# Calculated estimated Vickers hardnesses, crystals of space group Imm2

Calculations with PBEsol in VASP gave the estimated Vickers hardnesses of 8 crystals of space group Imm2, which are listed in the table. No calculation was needed for the mean atomic mass, which followed from the formula.

<table>
<tr><th>crystal</th><th>estimated Vickers hardness (GPa)</th><th>mean atomic mass (u)</th></tr>
<tr><td>Al3P2N</td><td>8.6</td><td>26.2</td></tr>
<tr><td>Si9Sn</td><td>8.3</td><td>37.1</td></tr>
<tr><td>Ga3As2P</td><td>7.0</td><td>65.0</td></tr>
<tr><td>AlIn2P3</td><td>5.5</td><td>58.3</td></tr>
<tr><td>Al3Sb2As</td><td>4.8</td><td>66.6</td></tr>
<tr><td>AlIn2As3</td><td>4.6</td><td>80.2</td></tr>
<tr><td>In3SbAs2</td><td>3.6</td><td>102.7</td></tr>
<tr><td>In5Sb3As2</td><td>3.4</td><td>108.9</td></tr>
</table>

In most pairs of crystals, the one with the higher estimated Vickers hardness had the lower mean atomic mass. Ga3As2P and AlIn2P3 did not fit this. The estimated Vickers hardness of Ga3As2P was higher (7.0 GPa against 5.5 GPa), but its mean atomic mass, 65.0 u, was higher than the 58.3 u of AlIn2P3. The 4 crystals that contain indium had a mean estimated Vickers hardness of 4.3 GPa, the others one of 7.2 GPa.